Mean nearest-neighbour distance, maximum atomic spin moment, density of states near the Fermi level and surface energy for a set of films with (10-10) faces

The table below lists the mean nearest-neighbour distance, maximum atomic spin moment, density of states near the Fermi level and surface energy of 7 films with (10-10) faces. All values were calculated with PBE in VASP.

| crystal | crystal structure | film | mean nearest-neighbour distance (Å) | max. spin moment of an atom (μB) | DOS within 0.2 eV of the Fermi level (states/eV per atom) | surface energy (J/m²) |
|---|---|---|---|---|---|---|
| Co(10-10) | P6_3/mmc | 8.6 Å | 2.4354 | 1.8 | 1.0 | 2.27 |
| Ni(10-10) | hcp | 6.5 Å | 2.4222 | 0.7 | 2.0 | 1.96 |
| CoPt(10-10) | R-3m | 3.9 Å | 2.4880 | 2.1 | 1.4 | 1.86 |
| NiPd(10-10) | R-3m | 5.4 Å | 2.5166 | 0.9 | 1.7 | 1.66 |
| FeTe(10-10) | NiAs type | 10.7 Å | 2.5693 | 2.3 | 1.1 | 0.58 |
| FeSe(10-10) | NiAs type | 13.3 Å | 2.4557 | 2.7 | 1.1 | 0.57 |
| CrGeTe2(10-10) | P-3m1 | 3.6 Å | 2.8291 | 3.6 | 0.5 | 0.39 |

In most cases, a higher surface energy goes together with a smaller maximum atomic spin moment. The trend does not hold for Co(10-10) and Ni(10-10). Although Co(10-10) has the higher surface energy of the two (2.27 J/m² against 1.96 J/m²), its maximum atomic spin moment is larger than that of Ni(10-10) (1.8 μB against 0.7 μB). Among the crystals in the table, Co(10-10) has the highest surface energy (2.27 J/m²) and CrGeTe2(10-10) has the lowest surface energy (0.39 J/m²).